# Crystals of three elements, calculated mean nearest-neighbour distance and density

The table below lists the mean nearest-neighbour distance and density of 10 crystals of three elements, as calculated with rev-vdW-DF2 in VASP. The mean atomic mass is determined by the formula alone and does not come from the calculations.

| crystal | structure | mean nearest-neighbour distance (Å) | density (g/cm³) | mean atomic mass (u) |
|---|---|---|---|---|
| TaSi3C4 | P3m1 | 1.924 | 5.71 | 39.2 |
| Ga4Sb3P | P-43m | 2.526 | 5.19 | 84.4 |
| SiGe2C | P3m1 | 2.064 | 4.64 | 46.3 |
| ZnPS3 | C2/m | 2.147 | 3.23 | 38.5 |
| InCuO | Pma2 | 1.974 | 6.10 | 64.8 |
| AlPO4 | I-42m | 1.609 | 2.80 | 20.3 |
| Si8GeC7 | P3m1 | 1.924 | 3.30 | 23.8 |
| Ge4TeSe3 | P2_1/m | 2.609 | 5.51 | 81.9 |
| Zn3CdS4 | P4mm | 2.447 | 4.29 | 54.6 |
| Cu2AsCl | P4mm | 2.457 | 5.24 | 59.4 |

The smallest mean nearest-neighbour distance is obtained for AlPO4, with 1.609 Å, and the largest for Ge4TeSe3, with 2.609 Å. As a rule, the crystals with the higher mean atomic mass are also those with the larger mean nearest-neighbour distance. This does not hold for InCuO and ZnPS3. The mean atomic mass of InCuO is higher (64.8 u against 38.5 u), but its mean nearest-neighbour distance is smaller (1.974 Å against 2.147 Å).